Here are 6 crystals of space group R3m, each with its elastic constant C44, elastic constant C33, bulk modulus and minimum optical phonon frequency as calculated with PET-MAD-S 1.6 in UPET.

```
crystal,C44 (GPa),C33 (GPa),bulk modulus (GPa),min. optical phonon at Γ (cm⁻¹)
B5P2N3,196,701,239,182.5
Si5Ge2C3,77,324,132,74.5
ZnPtAs2,8,105,79,50.4
HfTiN2,72,312,187,136.6
Al5In2As5P2,32,138,67,33.0
Al5P3N2,56,260,105,82.7
```

B5P2N3 has the highest bulk modulus in the table, at 239 GPa. Al5In2As5P2 has the lowest bulk modulus, at 67 GPa. As a rule, a higher bulk modulus comes with a higher minimum optical phonon frequency here, with some exceptions. Compare Si5Ge2C3 and Al5P3N2. The bulk modulus is 132 GPa for Si5Ge2C3 and 105 GPa for Al5P3N2, so Si5Ge2C3 has the higher bulk modulus. Still, its minimum optical phonon frequency of 74.5 cm⁻¹ is lower than the 82.7 cm⁻¹ of Al5P3N2. The mean bulk modulus is 177 GPa among the 3 crystals that contain nitrogen and 93 GPa among the others.